### Table of outward shift of the neighbours and defect formation energy for point defects in crystals that contain carbon

I ran PET-MAD-S 1.6 calculations in UPET 0.3.1 for 13 point defects in crystals that contain carbon, and the table collects their outward shift of the neighbours and defect formation energy.

| crystal | crystal structure | defect | mean outward shift of neighbours (Å) | defect formation energy (eV) |
|---|---|---|---|---|
| TaNbC | C2/m | Nb vacancy, +1.5% biaxial strain in the (11-20) plane, cell of 23 atoms | 0.06 | 4.718 |
| Zr2Al4C5 | R-3m | Zr vacancy, cell of 32 atoms | 0.13 | 8.556 |
| Hf2CN | C2/m | Hf vacancy (site 2 of 3), cell of 23 atoms | 0.11 | 6.172 |
| TaSiC2 | P6_3mc | Si-on-Ta antisite, cell of 32 atoms | −0.15 | −0.103 |
| ZrTa3C4 | Pm-3m | C vacancy (next to 4 Ta and 2 Zr), cell of 31 atoms | 0.07 | 0.949 |
| Si3Ge2C | I-4m2 | Si-on-Ge antisite, cell of 30 atoms | −0.08 | −0.387 |
| Ti2AlC | P6_3/mmc | Ti vacancy, cell of 31 atoms | 0.08 | 5.099 |
| TiNbCN | R3m | N vacancy, cell of 27 atoms | 0.05 | 2.090 |
| NbMoCN | P3m1 | Mo-on-Nb antisite, cell of 36 atoms | −0.03 | 1.426 |
| Hf2TiCN2 | Imm2 | Hf-on-Ti antisite, cell of 30 atoms | 0.03 | 0.010 |
| TiSiC2 | R3m | C vacancy (next to 3 Si and 1 Ti), cell of 63 atoms | 0.09 | 1.644 |
| Si5C | I-4m2 | C vacancy, cell of 29 atoms | 0.06 | 2.505 |
| Zr2CN | R-3m | C vacancy, cell of 27 atoms | 0.08 | 1.881 |

Outward shift of the neighbours ranges from −0.15 Å for the Si-on-Ta antisite in TaSiC2 up to 0.13 Å for the Zr vacancy in Zr2Al4C5. I see a general tendency for a higher defect formation energy to go with a larger outward shift of the neighbours. The Nb vacancy in TaNbC does not fit the trend. Compared with the C vacancy in TiSiC2, its defect formation energy is higher (4.718 eV against 1.644 eV), while its outward shift of the neighbours is smaller (0.06 Å against 0.09 Å). The 4 crystals that contain silicon have a mean outward shift of the neighbours of −0.02 Å. The others average 0.06 Å. All defects here are neutral. Their energies refer to exchanging atoms with the pure elements.